Using ABINIT with AM05, the band gaps were calculated for 7 crystals of space group P3m1. The table shows the results. Before these calculations, the structures had been relaxed with another method, r2SCAN. Mean atomic masses come straight from the formula, not from the calculations.

| crystal | band gap (eV) | mean atomic mass (u) |
|---|---|---|
| GeSnPb4 | 0.0 | 170.02 |
| Al2Ga3InSb6 | 0.0 | 92.38 |
| Al2Ga3InAs6 | 0.3 | 68.96 |
| ZrSiC2 | 0.8 | 35.83 |
| Al2Ga3InP6 | 1.0 | 46.98 |
| ZrHfTiO6 | 1.9 | 45.95 |
| ZrHfSnO6 | 2.7 | 53.82 |

In most cases, a crystal with a larger band gap has a lower mean atomic mass. The tendency does not hold for ZrHfSnO6 and ZrSiC2: ZrHfSnO6 has the larger band gap, 2.7 eV against 0.8 eV, but a higher mean atomic mass, 53.82 u against 35.83 u.